### Computed density of states near the Fermi level, volume per atom and Fermi velocity for a set of crystals of two elements

Here we compare 11 crystals of two elements in terms of their density of states near the Fermi level, volume per atom and Fermi velocity. The values were computed with SCAN, using VASP. Unlike the other columns, the mean atomic mass is not calculated but read off from the formula.

| crystal | DOS within 0.2 eV of the Fermi level (states/eV per atom) | mean atomic mass (u) | volume per atom (Å³) | mean Fermi velocity (×10⁵ m/s) |
|---|---|---|---|---|
| ScNi (CsCl type) | 0.65 | 52 | 15.47 | 6.12 |
| SnP (rock salt) | 0.30 | 75 | 21.45 | 14.69 |
| SbS (NiAs type) | 0.44 | 77 | 22.61 | 9.01 |
| CuRh (WC type) | 0.98 | 83 | 12.69 | 3.71 |
| AuS (rock salt) | 0.43 | 115 | 17.53 | 10.77 |
| AuS (wurtzite) | 0.62 | 115 | 21.21 | 5.05 |
| LuZn (CsCl type) | 0.68 | 120 | 20.23 | 4.99 |
| TaAs (P6_3/mmc) | 0.48 | 128 | 21.10 | 5.19 |
| AgPt (P4/nmm) | 0.81 | 151 | 15.73 | 4.33 |
| W2Mo (I4/mmm) | 0.46 | 155 | 15.50 | 7.88 |
| GaAu3 (Cu3Au type) | 0.34 | 165 | 16.69 | 9.87 |

In this set, no crystal exceeds CuRh in density of states near the Fermi level (0.98 states/eV per atom), and none falls below SnP (0.30 states/eV per atom). On the whole, the density of states near the Fermi level is lower in crystals whose Fermi velocity is higher, although not in every case. Compare ScNi with AuS (wurtzite). Although ScNi has the higher Fermi velocity (6.12 ×10⁵ m/s versus 5.05 ×10⁵ m/s), its density of states near the Fermi level of 0.65 states/eV per atom is higher than that of AuS (wurtzite), which is 0.62 states/eV per atom.